### Minimum optical phonon frequency, effective electron mass and birefringence for a set of crystals that contain gallium

The data cover 8 crystals that contain gallium. For each one the table gives the minimum optical phonon frequency, effective electron mass and birefringence. We calculated them with PBE, using Quantum ESPRESSO.

```
crystal     structure  min. optical phonon at Γ (cm⁻¹)  electron mass (mₑ)  birefringence, extraordinary less ordinary index
Sr2TaGaO6        I4/m                            -26.5                1.43                                             0.014
Al3GaS6            R3                            108.0                0.69                                             0.040
Al5GaN6          P31m                            201.4                0.29                                             0.046
Al5GaN6            R3                            198.3                0.28                                             0.046
SrLi3GaTe4      P-43m                             44.5                0.27                                             0.000
AlGa3O6            R3                            157.5                0.26                                            -0.029
GaAlN2          P-4m2                            250.7                0.24                                            -0.007
Ga2O3            R-3c                            143.3                0.21                                            -0.032
```

Crystals with a higher birefringence mostly have a larger effective electron mass as well. There are exceptions. The trend does not hold for Al5GaN6 (R3) and Sr2TaGaO6. Birefringence: 0.046 for Al5GaN6 (R3), 0.014 for Sr2TaGaO6. Effective electron mass: 0.28 mₑ for Al5GaN6 (R3), 1.43 mₑ for Sr2TaGaO6. So Al5GaN6 (R3) has the higher birefringence, but its effective electron mass is smaller. Of the crystals listed, 3 contain oxygen. On average their birefringence is -0.016. The other crystals average 0.025.

The table lists phonon frequencies. Imaginary frequencies are written as negative numbers. Where one appears, the structure is not stable in this form.